Using Quantum ESPRESSO 7.5 and vdW-DF3-opt2, I worked out the density and formation energy of 9 crystals that contain magnesium. The results are gathered in the table. I include the mean atomic mass for reference. It depends only on the formula.

```
crystal            density (g/cm³)  formation energy (eV/atom)  mean atomic mass (u)
MgH6C2 (P2_1/c)               1.19                     −0.1119                   6.0
Mg2GaAgS4 (I-42m)             3.33                     −1.0824                  44.3
MgSiAs2 (I-42d)               3.53                     −0.3093                  50.6
MgSc2Se4 (R-3m)               3.73                     −1.3731                  61.4
Mg2SiGeAs4 (I-4)              3.81                     −0.2841                  56.1
MgZnGaAgS4 (I-4)              3.86                     −0.9075                  49.4
MgAl2Se4 (R-3m)               3.87                     −0.9823                  56.3
MgGeAs2 (I-42d)               4.08                     −0.2585                  61.7
MgGa2Se4 (R-3m)               4.68                     −0.7611                  68.5
```

MgH6C2 has the highest formation energy here (−0.1119 eV/atom), while MgSc2Se4 sits at the other end with −1.3731 eV/atom. I looked for a link between the mean atomic mass and the formation energy in these crystals and did not find a clear one. Averaging the formation energy gives −0.2840 eV/atom for the 3 crystals that contain arsenic and −0.8697 eV/atom for all the others. Calculations like these cannot tell us whether all of these crystals can actually be made, and some of them exist only on paper.